Table of lattice parameter a, entropy at 298 K, minimum optical phonon frequency and heat capacity at 300 K for crystals of space group P4/nmm that contain arsenic

The values in the following table are the lattice parameter a, entropy at 298 K, minimum optical phonon frequency and heat capacity at 300 K of 10 crystals of space group P4/nmm that contain arsenic. I obtained them from PET-OMAD-S calculations carried out in UPET.

| crystal | a (Å) | entropy at 298 K (J/(K·mol of atoms)) | min. optical phonon at Γ (cm⁻¹) | isobaric heat capacity at 300 K (J/(K·mol of atoms)) |
|---|---|---|---|---|
| TaSiAs | 3.479 | 27.23 | 103.39 | 22.7 |
| LiBeAs | 3.712 | 22.68 | 113.47 | 21.5 |
| ScCuAs2 | 3.745 | 33.77 | 86.52 | 24.0 |
| Cu2As | 3.758 | 38.56 | 71.52 | 24.8 |
| NaFeAs | 3.877 | 29.46 | 132.11 | 23.3 |
| CaZnAsF | 3.946 | 32.17 | 80.14 | 23.7 |
| SrZnAsF | 4.070 | 34.77 | 72.66 | 24.3 |
| NaZnAs | 4.122 | 37.38 | 74.39 | 25.0 |
| BaZnAsF | 4.202 | 37.22 | 68.45 | 24.4 |
| NaMgAs | 4.377 | 34.72 | 85.53 | 24.7 |

- The largest lattice parameter a in the table belongs to NaMgAs (4.377 Å), the smallest to TaSiAs (3.479 Å).
- On the whole, the heat capacity at 300 K is higher where the lattice parameter a is larger.
- The heat capacity at 300 K of SrZnAsF is lower than that of Cu2As (24.3 J/(K·mol of atoms) against 24.8 J/(K·mol of atoms)), even though SrZnAsF has the larger lattice parameter a (4.070 Å against 3.758 Å).
- In the series CaZnAsF 3.946 Å, SrZnAsF 4.070 Å, BaZnAsF 4.202 Å a single element is replaced by the next one down its group each time, and each replacement raises the lattice parameter a.
- A mean lattice parameter a of 4.125 Å for the 3 crystals that contain sodium stands against a mean of 3.845 Å for all others.